Films that contain tellurium: electron affinity, minimum direct gap and ionisation energy

We consider 11 films that contain tellurium. Their electron affinity, minimum direct gap and ionisation energy, given in the table, are results of HSE06@PBE calculations carried out in GPAW 26.7.0. The geometries were not optimized anew: they had been relaxed beforehand with PBE.

```
crystal	crystal structure	film	electron affinity (eV)	minimum direct gap (eV)	ionisation energy (eV)
K4Na2Te3(110)	–	8 Å, K at the surface	1.6	2.5	4.1
MgTe(10-10)	wurtzite	4.0 Å	2.7	3.6	6.3
NaBiTe2(11-20)	R-3m	4.5 Å	3.1	2.3	5.2
MgCdTe2(11-20)	R3m	7.0 Å	3.4	2.5	5.9
SnPbTe2(110)	P4/mmm	19.4 Å	3.4	1.0	4.4
CsLiTeO4(100)	I-4	12.1 Å	3.5	4.5	8.0
GeTe(11-20)	R3m	4.2 Å	3.8	1.1	4.8
Si5Te2S8(110)	–	10 Å, Te at the surface	3.8	2.5	6.3
Ge2SnTe2Se(11-20)	P3m1	8.4 Å	3.9	1.2	5.0
Cd3Te2Se(11-20)	P3m1	9.2 Å	4.0	1.9	5.9
HgTe(10-10)	P3_221	11.0 Å	4.1	1.4	5.5
```

A larger minimum direct gap is generally accompanied by a higher ionisation energy in this table. Consider, as a counterexample, K4Na2Te3(110) and HgTe(10-10). The minimum direct gap is 2.5 eV for K4Na2Te3(110) and 1.4 eV for HgTe(10-10), whereas the ionisation energy is 4.1 eV and 5.5 eV, so the ionisation energy of K4Na2Te3(110) is lower despite its larger minimum direct gap. The largest minimum direct gap in the table belongs to CsLiTeO4(100) (4.5 eV), the smallest to SnPbTe2(110) (1.0 eV).